Overview of density, volume per atom and band gap in crystals that contain magnesium

For this table we calculated the density, volume per atom and band gap of 13 crystals that contain magnesium, using PBEsol as implemented in Quantum ESPRESSO 7.5.

| crystal | density (g/cm³) | volume per atom (Å³) | band gap (eV) |
|---|---|---|---|
| Mg3AsP (Cmme) | 2.7 | 22.4 | 0.42 |
| SrMg2P2 (P-3m1) | 2.9 | 22.7 | 1.33 |
| MgBr2 (P6_3/mmc) | 3.3 | 31.0 | 2.19 |
| MgSc2C2 (P-3m1) | 3.5 | 13.1 | 0.00 |
| BaMg2P2 (I4/mmm) | 3.5 | 23.3 | 0.53 |
| Mg6Sb3As (R-3m) | 3.6 | 27.3 | 0.17 |
| Mg3Zn2CdTe6 (Cm) | 4.7 | 31.6 | 1.32 |
| MgNi2O4 (spinel) | 5.0 | 9.8 | 0.00 |
| MgCd2O3 (Cm) | 5.6 | 14.7 | 0.52 |
| Mg2GaNi3 (R-3m) | 6.1 | 13.4 | 0.00 |
| MgGa6Fe6 (P6/mmm) | 7.4 | 13.3 | 0.00 |
| MgInNi2 (Heusler) | 7.5 | 14.1 | 0.00 |
| Mg2CdAu (Heusler) | 8.0 | 18.5 | 0.00 |

Similar volume per atom does not guarantee similar band gap: Mg3AsP has 22.4 Å³ and 0.42 eV, while SrMg2P2 has 22.7 Å³ and 1.33 eV. Crystals with a larger volume per atom tend to have a larger band gap as well, though not in every case. An example that goes the other way: the volume per atom of Mg6Sb3As (27.3 Å³) is larger than that of SrMg2P2 (22.7 Å³), and still Mg6Sb3As has a smaller band gap, 0.17 eV compared with 1.33 eV. The mean band gap is 0.00 eV for the 3 crystals that contain nickel and 0.65 eV for all the others. Measured band gaps are usually larger than those calculated with PBEsol.